# Band gap and volume per atom of crystals that contain zinc: calculated values

In the table, calculated values of the band gap and volume per atom are given for 11 crystals that contain zinc. The calculations were performed with VASP 6.6.1 at the LDA level.

\begin{tabular}{lrrr}
\hline
crystal & structure & band gap (eV) & volume per atom (Å³) \\
\hline
MnZn6Be6FeCo2 & I-42m & 0.0 & 10.2 \\
ZnPbF4 & Cmmm & 3.2 & 14.9 \\
ZnIn2S4 & spinel & 1.3 & 20.6 \\
MgZnC2N4 & P2/m & 1.8 & 10.3 \\
ZnPt & P4/mmm & 0.0 & 13.7 \\
Mg2ZnAs2P4 & P-42m & 0.0 & 21.0 \\
MgZnSe2 & P-4m2 & 1.8 & 23.5 \\
ZnHg3Te2SeS & Cm & 0.0 & 28.1 \\
MnZn3Be3Co & P-4m2 & 0.0 & 10.2 \\
TiZnIr2 & Heusler & 0.0 & 13.6 \\
Zn5Cd2HgS8 & Pm & 1.1 & 20.6 \\
\hline
\end{tabular}

For MnZn6Be6FeCo2 and MgZnC2N4, the volume per atom is nearly identical (10.2 Å³ and 10.3 Å³), but the band gap differs markedly (0.0 eV and 1.8 eV). Within this table, the band gap shows no recognisable trend with the volume per atom. When the crystals are divided according to whether they contain sulfur, mean volumes per atom of 23.1 Å³ (for the 3 that do) and 14.7 Å³ (for the others) are found.

Such calculations leave open whether all of these crystals can be produced, and some of them exist only on paper.